**Computed effective hole mass, minimum direct gap and effective electron mass for a set of crystals of space group I-4m2 that contain sulfur**

Each row of the table is one of 7 crystals of space group I-4m2 that contain sulfur, with its effective hole mass, minimum direct gap and effective electron mass as obtained from GLLB-SC calculations in GPAW 26.7.0. The calculations start from structures that were relaxed earlier with PBEsol.

| crystal | hole mass (mₑ) | minimum direct gap (eV) | electron mass (mₑ) |
|---|---|---|---|
| MgZn2S3 | 0.5 | 4.331 | 0.2 |
| Mg3Te2S | 0.6 | 4.197 | 0.3 |
| MgZn2SeS2 | 0.5 | 3.558 | 0.2 |
| Zn2CdS3 | 0.4 | 3.052 | 0.2 |
| Zn2HgS3 | 0.3 | 2.024 | 0.2 |
| Zn3Te2S | 0.3 | 1.935 | 0.1 |
| Cd2HgSeS2 | 0.2 | 1.181 | 0.1 |

As a general tendency, the effective hole mass and the minimum direct gap rise together: crystals whose effective hole mass is larger usually have a larger minimum direct gap. One exception is Mg3Te2S compared with MgZn2S3: its effective hole mass is larger, 0.6 mₑ against 0.5 mₑ, but its minimum direct gap of 4.197 eV is smaller than the 4.331 eV of MgZn2S3. Of the crystals in the table, MgZn2S3 has the largest minimum direct gap, at 4.331 eV, and Cd2HgSeS2 has the smallest, at 1.181 eV.